Calculated band gap, mean nearest-neighbour distance and layer spacing of sheets that contain sulfur

For 14 sheets that contain sulfur, the band gap, mean nearest-neighbour distance and layer spacing were calculated with r2SCAN+rVV10 using VASP 6.6.1, and the results are collected in the following table.

\begin{tabular}{lrrrr}
\hline
crystal & form & band gap (eV) & mean nearest-neighbour distance (Å) & layer spacing (Å) \\
\hline
CoC2S2N2 & 2 layers & 0.1 & 1.3999 & 5.763 \\
TiSnSeS3 & 2 layers & 0.0 & 2.4962 & 5.976 \\
Hf2TiS6 & 2 layers & 1.0 & 2.4645 & 5.856 \\
NbWSe2S2 & 2 layers & 0.0 & 2.4584 & 6.289 \\
W2TeS3 & 2 layers & 0.7 & 2.4530 & 6.667 \\
In2SeS & 2 layers & 1.7 & 2.5644 & 8.363 \\
NbWMoS6 & 2 layers & 0.0 & 2.4129 & 6.086 \\
GeSnSeS & 2 layers & 1.1 & 2.5180 & 11.174 \\
NbS2 & turned 180°, S over a hollow & 0.0 & 2.4737 & 6.034 \\
Pt2Se3S & 2 layers & 0.7 & 2.4550 & 5.426 \\
GeS & 4 layers & 1.4 & 2.4189 & 5.282 \\
Ge2Sb2S5 & 2 layers & 0.6 & 2.6704 & 15.552 \\
MoSeS & 2 layers & 0.9 & 2.4484 & 6.371 \\
Sc2Ge2S5 & 2 layers & 1.1 & 2.5895 & 15.175 \\
\hline
\end{tabular}

Among the crystals in the table, Ge2Sb2S5 has the largest layer spacing, at 15.552 Å, and GeS the smallest, at 5.282 Å. A larger layer spacing usually goes together with a larger mean nearest-neighbour distance in this table.

A case that does not fit is that of W2TeS3 and TiSnSeS3. The layer spacing is 6.667 Å for W2TeS3 and 5.976 Å for TiSnSeS3, and the mean nearest-neighbour distance is 2.4530 Å and 2.4962 Å, so the crystal with the larger layer spacing here has the smaller mean nearest-neighbour distance. Although CoC2S2N2 and Hf2TiS6 are almost equal in layer spacing, at 5.763 Å and 5.856 Å, their mean nearest-neighbour distance differs markedly: 1.3999 Å against 2.4645 Å.